The band gap and density of 7 crystals of three elements in this table come from PBEsol calculations in SIESTA 5.4.2.

| crystal | structure | band gap (eV) | density (g/cm³) |
|---|---|---|---|
| InCuSe2 | Pmn2_1 | 0.00 | 5.58 |
| ScCoSi | Pnma | 0.00 | 5.13 |
| Ti4CN3 | C2/m | 0.00 | 5.35 |
| InAgO2 | P6_3/mmc | 0.21 | 7.09 |
| LiAg3O2 | R-3m | 0.98 | 6.24 |
| CdPbS2 | P3m1 | 1.07 | 5.38 |
| YTaO4 | P2/c | 3.93 | 7.65 |

Mean band gap: 1.71 eV for the 3 crystals that contain oxygen, 0.27 eV for the rest. The band gap and the density tend to rise together: a larger band gap mostly comes with a higher density. The trend fails for CdPbS2 against InAgO2. Band gap: 1.07 eV and 0.21 eV. Density: 5.38 g/cm³ and 7.09 g/cm³. So CdPbS2 has the larger band gap, yet its density is lower.